Using AM05+U within VASP 6.6.1, we calculated the band gap, volume per atom and maximum atomic spin moment of 6 crystals of three elements. The results are collected in the table.

\begin{tabular}{lrrrr}
\hline
crystal & structure & band gap (eV) & volume per atom (Å³) & max. spin moment of an atom (μB) \\
\hline
Co3InN & Pm-3m & 0.0 & 10.8 & 0.8 \\
Sr3NiO4 & Pm-3m & 0.8 & 15.4 & 1.7 \\
NiHgF3 & cubic perovskite & 0.0 & 12.8 & 1.9 \\
MgMnS2 & P-4m2 & 3.2 & 22.6 & 4.5 \\
MgMnSe2 & P-4m2 & 2.5 & 26.3 & 4.6 \\
GdYN2 & P-6m2 & 0.3 & 17.3 & 6.9 \\
\hline
\end{tabular}

In general, the volume per atom is larger where the maximum atomic spin moment is larger, although the relation is not strict. A counterexample is given by NiHgF3 and Sr3NiO4. With a maximum atomic spin moment of 1.9 μB, NiHgF3 exceeds Sr3NiO4 (1.7 μB) in this respect, but its volume per atom, 12.8 Å³, is smaller than the 15.4 Å³ found for Sr3NiO4.